This table covers 10 crystals that contain magnesium. For each, it gives the density and minimum direct gap. We calculated them with r2SCAN in VASP 6.6.1.

```
crystal,structure,density (g/cm³),minimum direct gap (eV)
MgWPb2O6,Fm-3m,9.41,3.021
MgSn2Pb3Se6,P3m1,6.89,0.304
MgPbSe2,I4/mcm,6.55,0.345
La2MgO4,I4/mmm,6.42,3.001
MgCdO2,R-3m,6.25,2.457
MgCu2GeTe4,I-4,5.36,0.276
Mg3Zn2CdTe6,P31m,4.65,1.848
Mg3SbN,Pm-3m,4.24,1.323
CsMgBr3,P6_3/mmc,3.98,4.937
CaMgAsCl,Pmm2,2.98,0.216
```

The density is highest for MgWPb2O6, at 9.41 g/cm³. It is lowest for CaMgAsCl, at 2.98 g/cm³. We find no clear link between the density and the minimum direct gap here. The mean density is 7.62 g/cm³ for the 3 crystals that contain lead. It is 4.84 g/cm³ for the remaining ones.